For 10 silicon vacancies in crystals that contain carbon, the table lists outward shift of the neighbours and gap between filled and empty levels as calculated at the PBE level in VASP.

| crystal | crystal structure | defect | mean outward shift of neighbours (Å) | gap between filled and empty levels (eV) |
|---|---|---|---|---|
| Si6GeC5 | P31m | Si vacancy (site 3 of 3), cell of 35 atoms | 0.1 | 0.04 |
| TiSiC2 | P3m1 | Si vacancy, cell of 35 atoms | 0.3 | 0.15 |
| HfSiC2 | R3m | Si vacancy, cell of 27 atoms | 0.4 | 0.00 |
| Si7SnC8 | Pm | Si vacancy (site 5 of 7), cell of 31 atoms | 0.3 | 0.36 |
| SiC7 | P-42m | Si vacancy, −1% biaxial strain in the (001) plane, cell of 31 atoms | 0.0 | 0.00 |
| TiSi5C6 | P3m1 | Si vacancy (site 1 of 5), cell of 47 atoms | 0.3 | 0.66 |
| HfTi2Si3C6 | P31m | Si vacancy, cell of 35 atoms | 0.3 | 0.09 |
| SiSnC2 | P3m1 | Si vacancy (site 2 of 2), cell of 31 atoms | 0.5 | 0.00 |
| Si2CN4 | Aea2 | Si vacancy, cell of 27 atoms | 0.2 | 0.11 |
| SiC | P3m1 | Si vacancy (site 4 of 5), cell of 39 atoms | 0.3 | 0.38 |

I find the largest value of outward shift of the neighbours for the Si vacancy in SiSnC2, 0.5 Å, and the smallest for the Si vacancy in SiC7, 0.0 Å. I see no clear relation between outward shift of the neighbours and gap between filled and empty levels in this table.